Values of band gaps in crystals that contain selenium

This entry gives the calculated band gaps for 13 crystals that contain selenium, obtained with LDA (VWN) in FLEUR. The calculations use crystal structures relaxed beforehand with another method, rVV10. The mean atomic mass does not come from the calculations. It follows from the formula.

```
crystal,structure,band gap (eV),mean atomic mass (u)
PtSe2,CdI2 type,0.00,118
WSe2,P6_3/mmc,0.93,114
GePbSe2,R3m,0.29,109
In2TeSe,P1,0.31,109
PtMoSe4,P-6m2,0.00,101
NbWSe4,P-6m2,0.00,99
InSe,C2/m,0.56,97
PtSeO,P3m1,0.00,97
Re2SeS3,P3m1,0.00,91
Sn2SeS,Pmn2_1,0.64,87
MoSe2,P6_3/mmc,0.80,85
GeSe,R-3m,0.00,76
Ge2SeS,Pmc2_1,1.02,64
```

A mean band gap of 0.00 eV holds for the 3 crystals that contain platinum, against 0.46 eV for the rest. No clear pattern connects the band gaps in this table with the mean atomic masses.

As a rule, LDA (VWN) yields band gaps that are smaller than measured.